The table lists the density and mean nearest-neighbour distance of 10 crystals that contain magnesium, calculated with PET-OMat-S in UPET 0.3.1. The calculations do not provide the mean atomic mass. It is obtained from the formula of each crystal.

```
crystal,mean atomic mass (u),density (g/cm³),mean nearest-neighbour distance (Å)
MgCd5Te5Se (Cm),108.61,5.2,2.77
MgMn6Ge3Sn3 (P-6m2),71.38,7.4,2.64
Mg2C3 (Pnnm),16.93,2.2,1.68
Mg3Zn5Se7S (Pm),61.54,4.2,2.47
Ca3Gd2Mg3 (R-3m),63.46,3.3,3.25
MgCrN2 (P6_3/mmc),26.08,5.0,2.03
MgO (wurtzite),20.15,2.7,1.99
MgAs2O6 (C2/m),30.02,3.8,1.75
NaLiMg2Pd2H6 (P-3m1),24.79,3.4,1.87
MgCd5Te3Se3 (P3m1),100.51,5.1,2.73
```

The density is highest for MgMn6Ge3Sn3 and lowest for Mg2C3. The mean atomic mass mostly increases with the density, so a higher density usually means a higher mean atomic mass. A departure from this pattern appears for MgCrN2 and Ca3Gd2Mg3. The density is higher for MgCrN2 (5.0 g/cm³) than for Ca3Gd2Mg3 (3.3 g/cm³), yet the mean atomic mass is lower for MgCrN2 (26.08 u) than for Ca3Gd2Mg3 (63.46 u). The lower density of Ca3Gd2Mg3 relative to MgCrN2 arises despite its heavier atoms. It follows from the larger space each atom occupies. The volume per atom is 32.30 Å³ for Ca3Gd2Mg3, compared with 8.62 Å³ for MgCrN2. As density equals mean atomic mass over volume per atom, this explains the result. Despite a similar density, 5.0 g/cm³ for MgCrN2 and 5.1 g/cm³ for MgCd5Te3Se3, the two crystals differ clearly in mean atomic mass: 26.08 u against 100.51 u.